Density, elastic constant C12 and product of resistivity and mean free path of crystals of two elements

The table lists the density, elastic constant C12 and product of resistivity and mean free path of 7 crystals of two elements, calculated with PBEsol in the unnamed code.

| crystal | structure | density (g/cm³) | C12 (GPa) | resistivity × mean free path (×10⁻¹⁶ Ω m²) |
|---|---|---|---|---|
| RhW | P4/mmm | 16.482 | 104.42 | 7.63 |
| Cu3Au | Cu3Au type | 12.585 | 149.01 | 9.49 |
| Zn2Au | antifluorite | 10.130 | 95.79 | 8.17 |
| In2Ni | P4/mmm | 8.334 | 42.16 | 9.45 |
| NbN | WC type | 8.331 | 221.60 | 57.02 |
| Nb2Si | CdI2 type | 6.873 | 110.58 | 11.02 |
| RbS2 | I4/mmm | 2.847 | 22.49 | 18.34 |

Of the crystals listed, NbN has the largest product of resistivity and mean free path, at 57.02 ×10⁻¹⁶ Ω m², and RhW the smallest, at 7.63 ×10⁻¹⁶ Ω m². A higher density mostly goes with a smaller product of resistivity and mean free path.

Cu3Au has a higher density than Zn2Au (12.585 g/cm³ against 10.130 g/cm³). Its product of resistivity and mean free path, at 9.49 ×10⁻¹⁶ Ω m², is nevertheless larger than the 8.17 ×10⁻¹⁶ Ω m² of Zn2Au. For In2Ni and NbN, the density is close, at 8.334 g/cm³ and 8.331 g/cm³. The product of resistivity and mean free path, at 9.45 ×10⁻¹⁶ Ω m² and 57.02 ×10⁻¹⁶ Ω m², is not.